Here are 7 sheets that contain oxygen, each with its electron affinity, band gap and ionisation energy. The numbers come from calculations with HSE06, run in VASP 6.6.1. The crystal structures were relaxed beforehand with rev-vdW-DF2.

```
crystal	form	electron affinity (eV)	band gap (eV)	ionisation energy (eV)
SnO	single layer	2.60	3.39	6.00
ScHO2	single layer	0.93	5.27	6.20
MnH2O2	single layer	1.42	1.93	3.35
NiO2	2 layers	6.94	2.53	9.47
NiH2O2	3 layers	1.11	3.17	4.28
CrClO	2 layers	4.23	3.32	7.55
TiGeO3	single layer	3.47	2.88	6.35
```

NiO2 has the highest ionisation energy in the table. The lowest belongs to MnH2O2. In most cases, the crystals with the larger electron affinity also show the higher ionisation energy. The tendency does not hold for MnH2O2 and ScHO2. Of the two, MnH2O2 has the larger electron affinity, at 1.42 eV compared with 0.93 eV. But its ionisation energy of 3.35 eV is lower than the 6.20 eV of ScHO2.